### Longitudinal speed of sound, Debye temperature, maximum zone-centre phonon frequency without LO shift and volume per atom of crystals of four elements

Listed here are 10 crystals of four elements together with their longitudinal speed of sound, Debye temperature, maximum zone-centre phonon frequency without LO shift and volume per atom, each value having been calculated at the PET-MAD-S 1.6 level in UPET 0.3.1.

| crystal | structure | longitudinal speed of sound (km/s) | elastic Debye temperature (K) | max. phonon at Γ, no LO shift (cm⁻¹) | volume per atom (Å³) |
|---|---|---|---|---|---|
| LiIn2BiSe2 | I-4m2 | 3.17 | 183.20 | 328.84 | 30.0 |
| Ge2Sn4Te3Se3 | P2/m | 3.65 | 227.97 | 157.35 | 28.2 |
| Cd2PbSe2S | P-3m1 | 3.69 | 220.50 | 221.61 | 24.0 |
| AlBSbP | P3m1 | 6.30 | 454.41 | 656.51 | 19.5 |
| AlGaInP3 | I4mm | 5.72 | 399.12 | 387.17 | 19.4 |
| MgBe4Se4S | Imm2 | 5.92 | 429.66 | 593.23 | 18.2 |
| Zr2Nb2Si3Ge | Pm | 6.44 | 480.26 | 426.88 | 16.6 |
| ScAl2InN4 | Pm | 7.84 | 595.98 | 724.83 | 12.6 |
| Y2Sc5AlN8 | P4/mmm | 8.89 | 794.28 | 645.05 | 11.9 |
| HfGe2SnO8 | I-4 | 6.54 | 501.40 | 794.21 | 10.3 |

As a rule, those crystals whose longitudinal speed of sound is higher have a volume per atom that is smaller. An exception is AlBSbP compared with AlGaInP3. Its longitudinal speed of sound is higher: 6.30 km/s versus 5.72 km/s. Its volume per atom is larger: 19.5 Å³ versus 19.4 Å³. The volume per atom ranges from 10.3 Å³ for HfGe2SnO8 to 30.0 Å³ for LiIn2BiSe2.